**Maximum gap near the Fermi level and defect formation energy of sulfur vacancies**

The table lists maximum gap near the Fermi level and defect formation energy for 12 sulfur vacancies, all calculated at the r2SCAN+D3(BJ) level with GPAW 26.7.0.

<table>
<tr><th>crystal</th><th>crystal structure</th><th>defect</th><th>max. gap near the Fermi level (eV)</th><th>defect formation energy (eV)</th></tr>
<tr><td>W4SeS7</td><td>Cm</td><td>S vacancy (site 3 of 7), cell of 23 atoms</td><td>0.452</td><td>3.645</td></tr>
<tr><td>Hf3TiS8</td><td>P2/m</td><td>S vacancy (site 1 of 3), cell of 23 atoms</td><td>1.255</td><td>3.477</td></tr>
<tr><td>GaInSeS</td><td>P-6m2</td><td>S vacancy, cell of 31 atoms</td><td>0.571</td><td>2.653</td></tr>
<tr><td>Ga2SeS</td><td>R3m</td><td>S vacancy, cell of 27 atoms</td><td>0.934</td><td>3.610</td></tr>
<tr><td>WMo3S8</td><td>Pmm2</td><td>S vacancy (site 1 of 4), cell of 23 atoms</td><td>0.439</td><td>3.528</td></tr>
<tr><td>PtSnSe2S2</td><td>P3m1</td><td>S vacancy (next to 3 Pt), cell of 23 atoms</td><td>0.260</td><td>2.297</td></tr>
<tr><td>WMo3SeS7</td><td>Cm</td><td>S vacancy (site 6 of 7), cell of 23 atoms</td><td>0.371</td><td>3.597</td></tr>
<tr><td>SiS2</td><td>Ibam</td><td>S vacancy, cell of 35 atoms</td><td>3.102</td><td>2.706</td></tr>
<tr><td>HfSnS4</td><td>P3m1</td><td>S vacancy (site 1 of 4), cell of 23 atoms</td><td>0.842</td><td>2.177</td></tr>
<tr><td>Ga3InS4</td><td>P3m1</td><td>S vacancy (site 4 of 4), cell of 31 atoms</td><td>0.624</td><td>3.592</td></tr>
<tr><td>Mo2SeS3</td><td>Pmm2</td><td>S vacancy (site 2 of 3), cell of 23 atoms</td><td>0.299</td><td>3.319</td></tr>
<tr><td>Mo4Se5S3</td><td>Cm</td><td>S vacancy (site 3 of 3), cell of 23 atoms</td><td>0.288</td><td>3.545</td></tr>
</table>

At 3.102 eV, the maximum gap near the Fermi level of the S vacancy in SiS2 is the largest in the set, while the S vacancy in PtSnSe2S2 sits at the bottom with 0.260 eV. For these entries, maximum gap near the Fermi level and defect formation energy appear unrelated.

Defect energies are for neutral defects, with atoms exchanged with the pure elements.